**Crystals of space group R-3m that contain germanium: density, density of states near the Fermi level and volume per atom**

For 6 crystals of space group R-3m that contain germanium, density, density of states near the Fermi level and volume per atom were calculated with WC using SIESTA. The results are given below.

```
crystal  density (g/cm³)  DOS within 0.2 eV of the Fermi level (states/eV per atom)  volume per atom (Å³)
NiRuGe4             7.65                                                        0.5                  16.3
NiMoGe4             7.43                                                        0.5                  16.6
NiPdGe4             7.47                                                        0.4                  16.9
CoNiGe4             7.49                                                        0.4                  15.1
GeP3                3.93                                                        0.2                  17.5
ZnGeS2              4.73                                                        0.1                  17.7
```

Where the volume per atom is larger, the density is usually lower. NiRuGe4 and CoNiGe4 do not follow this tendency. NiRuGe4 has the larger volume per atom (16.3 Å³ against 15.1 Å³), but its density is higher (7.65 g/cm³ against 7.49 g/cm³). NiRuGe4 has the highest density, at 7.65 g/cm³. GeP3 has the lowest, at 3.93 g/cm³.